For 12 crystals of space group Pm we calculated the effective hole mass, formation energy and mean nearest-neighbour distance with PBE in GPAW 26.7.0, and the results are gathered in the table below. Unlike the other columns, the mean atomic mass comes straight from the formula rather than from the calculations.

| crystal | hole mass (mₑ) | mean atomic mass (u) | formation energy (eV/atom) | mean nearest-neighbour distance (Å) |
|---|---|---|---|---|
| CsRbCdSnI6 | 0.31 | 121.1 | −1.072 | 3.194 |
| Cd3HgSe2S2 | 0.14 | 95.0 | −0.531 | 2.601 |
| MgZn2CdSe4 | 0.32 | 72.9 | −0.806 | 2.520 |
| Al4Te2SeS | 1.38 | 59.3 | −0.495 | 2.502 |
| Al4Sb2AsP | 0.33 | 57.2 | −0.333 | 2.490 |
| Al4SbAs2P | 0.24 | 51.3 | −0.414 | 2.468 |
| Zn8TeSe2S5 | 0.34 | 60.6 | −0.718 | 2.390 |
| Li2SbH2Cl | 0.47 | 28.9 | −0.551 | 2.040 |
| KLiTe2H2 | 0.80 | 50.5 | −0.439 | 2.026 |
| TiSi2SnO8 | 1.62 | 29.2 | −2.329 | 1.863 |
| TaNb2VO10 | 2.60 | 41.3 | −2.591 | 1.823 |
| Si2Ge3SnN8 | 1.56 | 36.1 | −0.201 | 1.817 |

Crystals with a larger mean nearest-neighbour distance mostly have a smaller effective hole mass, although the trend is not strict. One exception to this is Al4Te2SeS, which has a larger mean nearest-neighbour distance than Zn8TeSe2S5 (2.502 Å against 2.390 Å), yet its effective hole mass of 1.38 mₑ is larger than the 0.34 mₑ of Zn8TeSe2S5. MgZn2CdSe4 and Al4SbAs2P also go against the tendency. The mean nearest-neighbour distance of MgZn2CdSe4 is larger at 2.520 Å, compared with 2.468 Å for Al4SbAs2P, but its effective hole mass is larger, 0.32 mₑ against 0.24 mₑ. A similar mean nearest-neighbour distance does not guarantee a similar effective hole mass, as Al4Te2SeS and Al4SbAs2P show. Their mean nearest-neighbour distance values are 2.502 Å and 2.468 Å, but their effective hole mass values are 1.38 mₑ and 0.24 mₑ.